Results for crystals of space group P2_1/c that contain germanium: Young's modulus, bulk modulus, lattice parameter a and formation energy

The following table holds Young's modulus, bulk modulus, lattice parameter a and formation energy of 10 crystals of space group P2_1/c that contain germanium, as computed with MACE-MPA-0 in MACE.

\begin{tabular}{lrrrr}
\hline
crystal & Young's modulus (GPa) & bulk modulus (GPa) & a (Å) & formation energy (eV/atom) \\
\hline
SiGeO4 & 403 & 243.2 & 5.17 & -2.27 \\
Cd2SiGeO6 & 265 & 198.8 & 5.21 & -1.73 \\
HfGeO4 & 250 & 185.2 & 5.55 & -2.68 \\
Pt2SiGe & 139 & 164.8 & 7.42 & -0.59 \\
MgSc2GeO6 & 220 & 159.9 & 5.07 & -2.95 \\
Ni2SiGe & 167 & 147.8 & 6.72 & -0.41 \\
Ti2SiGe & 194 & 145.1 & 7.35 & -0.67 \\
PdPtGe2 & 115 & 128.2 & 7.43 & -0.48 \\
Ge2O3 & 133 & 97.5 & 7.03 & -1.49 \\
Ca2GeO4 & 89 & 70.7 & 5.91 & -2.71 \\
\hline
\end{tabular}

We see a general tendency for a higher Young's modulus to go with a higher bulk modulus. Ti2SiGe and Pt2SiGe do not fit the tendency. With the higher Young's modulus (194 GPa against 139 GPa), Ti2SiGe still has the lower bulk modulus (145.1 GPa against 164.8 GPa). The Young's modulus spans from 89 GPa for Ca2GeO4 to 403 GPa for SiGeO4.